For 18 crystals that contain titanium we calculated the density of states near the Fermi level and volume per atom with RPBE, using SIESTA, and collected the results in the table below. Keep in mind that the mean atomic mass is fixed by the formula alone and is not a calculated result.

```
crystal                DOS within 0.2 eV of the Fermi level (states/eV per atom)  volume per atom (Å³)  mean atomic mass (u)
Sr2Ti2Sb2OF2 (I4/mmm)                                                       0.41                  20.9                    63
Ti3Pb (P6_3/mmc)                                                            1.26                  19.3                    88
TiAl2 (P-3m1)                                                               0.97                  16.9                    34
TiAl (I4_1/amd)                                                             0.56                  16.8                    37
ZrTi3Si4 (Pm)                                                               0.33                  16.0                    43
TiAl2W (I4/mmm)                                                             0.55                  15.9                    71
TiCdSO2 (P4/mmm)                                                            0.14                  15.3                    45
ZrTiNi2 (Heusler)                                                           1.36                  15.3                    64
TiRu (CsCl type)                                                            0.27                  15.0                    74
TiCoSi (P-62m)                                                              0.79                  13.3                    45
TiWC (P3m1)                                                                 0.32                  12.8                    81
Ti2N (rutile)                                                               0.51                  12.7                    37
TiC (P6_3/mmc)                                                              0.12                  12.4                    30
TiTaO4 (Cmmm)                                                               0.52                  11.7                    49
Zr2TiTaN4 (P4/mmm)                                                          0.41                  11.4                    58
HfTiRuN3 (P3m1)                                                             0.48                  10.7                    62
Ti2Ta2VN5 (I4mm)                                                            0.52                  10.2                    58
Ti2VW2N5 (I4mm)                                                             0.52                   9.9                    58
```

ZrTiNi2 has the highest density of states near the Fermi level in the table, at 1.36 states/eV per atom. The lowest density of states near the Fermi level belongs to TiC, at 0.12 states/eV per atom. We see no clear connection between the density of states near the Fermi level and the volume per atom of these crystals.

Some of the crystals listed exist only on paper. Calculations like these do not show which of them can be made.